The table below lists the density and formation energy of 16 crystals of space group F-43m, as calculated with PBEsol in GPAW.

```
crystal      density (g/cm³)  formation energy (eV/atom)
BaMgZrTiO6             5.104                      −2.913
BaZrNbPbO6             7.500                      −2.713
NaLaTaFeO6             6.819                      −2.490
LiLu4InS8              5.545                      −1.739
Cs2KGaCl6              2.915                      −1.662
CsKInAgCl6             3.675                      −1.415
Ta4GaTe4Se4            8.456                      −0.599
Li2HgSn                7.263                      −0.390
TiNbCo4                8.666                      −0.274
ZnNiAuPt              15.411                      −0.171
LaCeRu4               10.646                      −0.143
NbCo4W                11.835                      −0.100
GaInSb2                5.658                      −0.090
LaCeOs4               15.783                      −0.063
Zn4GaRe               10.377                       0.295
CuAgRhRu              11.192                       0.571
```

With 15.783 g/cm³, LaCeOs4 shows the highest density of the set, while Cs2KGaCl6, with 2.915 g/cm³, shows the lowest. Crystals with a higher formation energy tend, on the whole, to have a higher density as well.

One departure from this pattern concerns CsKInAgCl6 and BaZrNbPbO6. The formation energy of CsKInAgCl6 is higher (−1.415 eV/atom against −2.713 eV/atom), while its density is lower (3.675 g/cm³ against 7.500 g/cm³). The 3 crystals that contain indium have a mean density of 4.959 g/cm³, against 9.382 g/cm³ for the remaining entries.